### Calculated volume per atom and density for crystals of space group C222

The table lists 11 crystals of space group C222 with their volume per atom and density. All values were calculated with SevenNet-l3i5 in SevenNet.

<table>
<tr><th>crystal</th><th>volume per atom (Å³)</th><th>density (g/cm³)</th></tr>
<tr><td>AuSn2Sb2</td><td>26.598</td><td>8.464</td></tr>
<tr><td>In8CdPt</td><td>26.007</td><td>7.828</td></tr>
<tr><td>ZrTa2Si6</td><td>15.274</td><td>7.509</td></tr>
<tr><td>In8CdPd</td><td>26.019</td><td>7.259</td></tr>
<tr><td>In8CdNi</td><td>25.200</td><td>7.180</td></tr>
<tr><td>Sr2NiCu3As4</td><td>19.113</td><td>6.292</td></tr>
<tr><td>Ti3TaSi8</td><td>14.348</td><td>5.297</td></tr>
<tr><td>ZrHfTi2O8</td><td>13.135</td><td>5.198</td></tr>
<tr><td>Zr3MoO8</td><td>14.617</td><td>4.711</td></tr>
<tr><td>Ti3MoSi8</td><td>14.080</td><td>4.562</td></tr>
<tr><td>TiSi3O8</td><td>9.471</td><td>3.800</td></tr>
</table>

Of all the crystals here, AuSn2Sb2 has the largest volume per atom: 26.598 Å³. At the other end sits TiSi3O8, with 9.471 Å³. Compare the volume per atom with the density. In most cases the crystal whose volume per atom is larger also has the higher density.

In8CdNi and ZrTa2Si6 break the pattern. With 25.200 Å³ against 15.274 Å³, In8CdNi has the larger volume per atom. Its density of 7.180 g/cm³ is lower than the 7.509 g/cm³ of ZrTa2Si6. To find the density, divide the mean atomic mass (in u) by the volume per atom (in Å³). Then multiply by 1.6605 for g/cm³. Going down a group gives no steady trend here: In8CdNi 25.200 Å³, In8CdPd 26.019 Å³, In8CdPt 26.007 Å³. The volume per atom does not rise or fall all the way. For the 3 crystals that contain indium, the volume per atom averages 25.742 Å³. For all the others it averages 15.829 Å³.